### Net spin moment per atom and formation energy calculated for crystals that contain nickel

The table below lists the net spin moment per atom and formation energy of 8 crystals that contain nickel. All values were calculated with PBE in CP2K.

\begin{tabular}{lrr}
\hline
crystal & net moment per atom (μB) & formation energy (eV/atom) \\
\hline
NiSbO3 (R3) & 0.000 & -0.8947 \\
Ni5B (I4/mmm) & 0.224 & 0.0606 \\
CaNi2O4 (I4\_1/a) & 0.286 & -1.3832 \\
TiNiO3 (R-3) & 0.400 & -2.1085 \\
NiPd (CsCl type) & 0.546 & 0.0608 \\
FeNi6Pt (R-3m) & 0.907 & -0.0805 \\
FeCoNiPt (P4/mmm) & 1.386 & -0.1331 \\
MnFeCo2Ni2Pt2 (P4mm) & 1.424 & -0.1527 \\
\hline
\end{tabular}

The largest net spin moment per atom in the table belongs to MnFeCo2Ni2Pt2 (1.424 μB), and the smallest belongs to NiSbO3 (0.000 μB). In this table, the net spin moment per atom and the formation energy show no clear relation to each other. The 3 crystals that contain platinum have a mean net spin moment per atom of 1.239 μB. For the others, the mean is 0.291 μB.